# Net spin moment per atom and work function of sheets that contain vanadium

For 14 sheets that contain vanadium, the net spin moment per atom and work function were calculated with PBE+D3(BJ), using VASP 6.6.1, and the results are collected in the following table.

```
crystal            form  net moment per atom (μB)  work function (eV)
VPtTe2Se2      2 layers                      0.14               4.575
HfTaVSe6       2 layers                      0.20               5.079
TaVTe4         2 layers                      0.24               4.491
VOF            2 layers                      0.67               5.483
VSnSe2S2   single layer                      0.14               5.556
Hf2VS6         2 layers                      0.11               5.891
HfVS4          4 layers                      0.17               5.830
VSnS4      single layer                      0.13               5.946
HfVTe4     single layer                      0.25               4.798
VTeSe          4 layers                      0.30               4.784
VAlSe4         2 layers                      0.03               5.592
VSeS           2 layers                      0.29               4.897
VSn2Se4S2  single layer                      0.13               5.690
VSn2S6     single layer                      0.11               5.983
```

The net spin moment per atom ranges from 0.03 μB for VAlSe4 to 0.67 μB for VOF. A tendency can be seen in the table: a larger net spin moment per atom mostly comes with a smaller work function. VOF and VPtTe2Se2 form an exception: with net spin moment per atom values of 0.67 μB and 0.14 μB, the work function of VOF (5.483 eV) is larger than that of VPtTe2Se2 (4.575 eV). The tendency is also not followed by VSnS4 and VAlSe4. In this pair it is VSnS4 that has the larger net spin moment per atom, at 0.13 μB compared with 0.03 μB for VAlSe4. Its work function, however, is larger, amounting to 5.946 eV as against 5.592 eV.